For 13 crystals of space group P6_3/mmc that contain carbon I calculated the elastic constant C44 and volume per atom with r2SCAN, using the unnamed code, and the following table sets out the results.

| crystal | C44 (GPa) | volume per atom (Å³) |
|---|---|---|
| Al2GeC | 37 | 13.106 |
| Zr2RuC | 60 | 15.612 |
| Zr2HfC | 65 | 18.503 |
| Zr2TlC | 67 | 18.548 |
| Zr2InC | 81 | 18.406 |
| Zr2SnC | 96 | 18.075 |
| Nb2SnC | 107 | 15.910 |
| Hf3AlC2 | 125 | 15.243 |
| Ti3AlC2 | 130 | 12.665 |
| Nb2GaC | 143 | 14.448 |
| Ti3SiC2 | 163 | 12.006 |
| V4SiC3 | 194 | 10.072 |
| C | 488 | 5.655 |

Of the crystals in the table, Zr2TlC has the largest volume per atom (18.548 Å³) and C the smallest (5.655 Å³). As a rough rule, the larger the volume per atom, the lower the elastic constant C44, with some exceptions. Compare Zr2SnC and Al2GeC. The volume per atom is 18.075 Å³ for Zr2SnC and 13.106 Å³ for Al2GeC, the elastic constant C44 96 GPa and 37 GPa. Here the crystal with the larger volume per atom has the higher elastic constant C44, contrary to the trend. Among the 5 crystals that contain zirconium, the volume per atom averages 17.829 Å³. Among the others it averages 12.388 Å³.